# Calculated bulk modulus and elastic constant C33 of crystals that contain aluminium

The following table gives bulk modulus and elastic constant C33 for 16 crystals that contain aluminium. The values were obtained with HSE06, as implemented in the unnamed code.

```
crystal              bulk modulus (GPa)  C33 (GPa)
TiAl5Cu (P4/mmm)                    101     172.54
TaAl10W (P312)                      128     277.41
AlCo2Ge2 (P-3m1)                    156     404.96
Ta2AlRu3 (P4/mmm)                   260     417.39
NaZn2AlTe4 (I-42m)                   38      48.17
Zr3Al3Cu2Rh (P-62m)                 136     183.60
AlRu3W2 (P4/mmm)                    295     397.40
AlGa2Co2 (P-3m1)                    157     339.20
Al4GaIr5 (P4/mmm)                   256     406.05
Al3Co4Si (R3)                       196     387.26
Al2CdTe4 (P-42m)                     33      43.64
AlAgS2 (P3m1)                        82     183.17
Zn2AlAuTe4 (I-42m)                   51      70.35
TiAlPt2 (P4/mmm)                    212     301.34
Al2Ru3Mo3 (R32)                     254     370.17
Al2HgTe4 (P-42m)                     33      44.65
```

Ta2AlRu3 shows the highest elastic constant C33 in the table, 417.39 GPa, while Al2CdTe4 shows the lowest, 43.64 GPa. As a tendency, the bulk modulus is higher for the crystals with a higher elastic constant C33.

AlCo2Ge2 does not follow this tendency: its elastic constant C33 is higher than that of TiAlPt2 (404.96 GPa compared with 301.34 GPa), yet its bulk modulus is lower (156 GPa compared with 212 GPa). Another case is Al4GaIr5, whose elastic constant C33 (406.05 GPa) is higher than that of AlRu3W2 (397.40 GPa), while its bulk modulus (256 GPa) is lower than that of AlRu3W2 (295 GPa). The 4 crystals that contain tellurium have a mean elastic constant C33 of 51.70 GPa. For the others, the mean is 320.04 GPa. Although the elastic constant C33 of AlCo2Ge2 (404.96 GPa) is close to that of AlRu3W2 (397.40 GPa), their bulk modulus differs clearly: 156 GPa against 295 GPa.